Scope: 9 crystals of 5 elements. Quantities: density and bulk modulus. Method: PBEsol, run in VASP 6.6.1.

```
crystal,structure,density (g/cm³),bulk modulus (GPa)
ZrHfTiSiO8,P2,5.5,197
CsCdCO3F,P-6m2,4.9,60
Zn3CdSiSnO8,R3m,6.2,165
Cs2InAgBr2Cl4,I4/mmm,4.4,30
BaNaSrClO6,F-43m,5.1,98
K3NaTeSeO6,P3,3.5,28
Rb2KTaNb2O9,P3m1,6.1,127
MgZnGeSnO6,R3,5.9,166
YScSiGeO7,P1,4.2,136
```

Most crystals with a higher bulk modulus also show a higher density. ZrHfTiSiO8 departs from the tendency relative to Zn3CdSiSnO8: a higher bulk modulus (197 GPa against 165 GPa) with a lower density (5.5 g/cm³ against 6.2 g/cm³). Likewise, YScSiGeO7 and CsCdCO3F do not follow the tendency: although the bulk modulus of YScSiGeO7 (136 GPa) is higher than that of CsCdCO3F (60 GPa), the density of YScSiGeO7 (4.2 g/cm³) is lower than that of CsCdCO3F (4.9 g/cm³). The density ranges from 3.5 g/cm³ for K3NaTeSeO6 to 6.2 g/cm³ for Zn3CdSiSnO8.